**Survey of distance to the site's neighbours, change in volume per atom and density of states near the Fermi level in indium-doped crystals that contain platinum**

For 8 indium-doped crystals that contain platinum, the distance to the site's neighbours, change in volume per atom and density of states near the Fermi level were calculated with r2SCAN in the unnamed code. The results follow.

```
crystal   crystal structure                                                             defect  mean distance to neighbours (Å)  change in volume (%)  DOS within 0.4 eV of the Fermi level (states/eV per atom)
MgPd2Pt5             I4/mmm                                         In-doped, cell of 32 atoms                           2.8156                  0.91                                                        0.8
Sc4GaPt3               R-3m                                         In-doped, cell of 32 atoms                           3.0646                  1.09                                                        0.6
Y3Pt4                   R-3                                         In-doped, cell of 28 atoms                           2.9891                  1.42                                                        0.5
ZnAgPt2                Pmmm  In-doped, +1% biaxial strain in the (100) plane, cell of 32 atoms                           2.8297                  0.47                                                        0.3
PtSi                   Pnma                                         In-doped, cell of 32 atoms                           2.7833                  2.30                                                        0.3
PdPtGe                   Pm                                         In-doped, cell of 27 atoms                           2.7479                  1.51                                                        0.3
HgPt2Se3              P-3m1                                         In-doped, cell of 36 atoms                           2.6812                  1.88                                                        0.2
CoPtO2                 R-3m                                         In-doped, cell of 28 atoms                           2.0894                  4.26                                                        0.2
```

- A larger distance to the site's neighbours generally goes with a smaller change in volume per atom.
- The trend does not hold for In-doped Sc4GaPt3 against In-doped ZnAgPt2. Although In-doped Sc4GaPt3 has a larger distance to the site's neighbours, 3.0646 Å compared with 2.8297 Å, its change in volume per atom of 1.09 % is larger than the 0.47 % of In-doped ZnAgPt2.
- In-doped CoPtO2 shows the largest change in volume per atom of the set, 4.26 %, and In-doped ZnAgPt2 the smallest, 0.47 %.